# Results for crystals of four elements: density, mean nearest-neighbour distance and shear modulus

Calculations with MACE-MPA-0+D3(BJ) in MACE 0.3.16 give the density, mean nearest-neighbour distance and shear modulus of 11 crystals of four elements. The table collects the results. Unlike the other columns, the mean atomic mass requires no calculation. The formula determines it.

```
crystal     structure  density (g/cm³)  mean atomic mass (u)  mean nearest-neighbour distance (Å)  shear modulus (GPa)
TiVP4O14           P1            2.833                 22.33                                1.574                 34.8
Mg4ZrGeO8         I-4            3.502                 27.79                                1.892                 29.1
Na2TaNbO6        P4/m            5.705                 41.58                                2.093                104.0
LuV2BiO8          I-4            6.960                 51.15                                1.856                 53.7
GeSn3Se3S5         Pm            5.027                 68.83                                2.555                 20.8
CaSn3Se2S2     P4/mmm            5.074                 77.28                                2.930                 20.9
CdBiClO2       P2_1/m            6.770                 77.77                                2.263                 20.6
Ga6Sb3As2P         Cm            5.290                 80.37                                2.477                 31.8
Mg2Pb3SeS4        R3m            6.359                 87.74                                2.789                 29.1
GeSnSb4Te8         Cm            6.508                121.37                                2.980                 16.4
Bi2Sb2Te5S         Pm            6.980                133.15                                2.944                 15.8
```

The mean nearest-neighbour distance and the shear modulus tend to move in opposite directions. Where the mean nearest-neighbour distance is larger, the shear modulus is mostly lower. Compare Mg2Pb3SeS4 and CdBiClO2. The mean nearest-neighbour distance of Mg2Pb3SeS4 is larger, at 2.789 Å against 2.263 Å. Yet its shear modulus is higher: 29.1 GPa against 20.6 GPa. The same holds for Na2TaNbO6 and TiVP4O14. The mean nearest-neighbour distance of Na2TaNbO6 is 2.093 Å, and that of TiVP4O14 is 1.574 Å. Thus Na2TaNbO6 has the larger mean nearest-neighbour distance. Its shear modulus of 104.0 GPa is nevertheless higher than the 34.8 GPa of TiVP4O14. Of the crystals listed, 5 contain oxygen. Their mean shear modulus is 48.4 GPa. The mean for the remainder is 22.5 GPa.